### Computed maximum shift of a host atom and density of states near the Fermi level for copper interstitials in crystals that contain carbon

For 6 copper interstitials in crystals that contain carbon, the maximum shift of a host atom and density of states near the Fermi level given below were calculated at the PBE level using VASP 6.6.1.

| crystal | crystal structure | defect | max. shift of a host atom (Å) | DOS within 0.4 eV of the Fermi level (states/eV per atom) |
|---|---|---|---|---|
| MoSiC2 | P6_3mc | Cu interstitial, cell of 33 atoms | 0.79 | 0.43 |
| GeSn3C2 | P3m1 | Cu interstitial, cell of 25 atoms | 0.74 | 0.23 |
| TaWSi2C4 | P3m1 | Cu interstitial, cell of 33 atoms | 0.28 | 0.33 |
| Sc2CO | P-6m2 | Cu interstitial, cell of 33 atoms | 0.17 | 0.11 |
| MoSi2C3 | P3m1 | Cu interstitial, cell of 25 atoms | 0.12 | 0.32 |
| HfC | P6_3/mmc | Cu interstitial, cell of 33 atoms | 0.08 | 0.11 |

In general, the density of states near the Fermi level is higher where the maximum shift of a host atom is larger, although the trend is not strict. The Cu interstitial in GeSn3C2 and the Cu interstitial in TaWSi2C4 run against this tendency. The maximum shift of a host atom of the Cu interstitial in GeSn3C2 is larger (0.74 Å against 0.28 Å), yet its density of states near the Fermi level is lower (0.23 states/eV per atom against 0.33 states/eV per atom).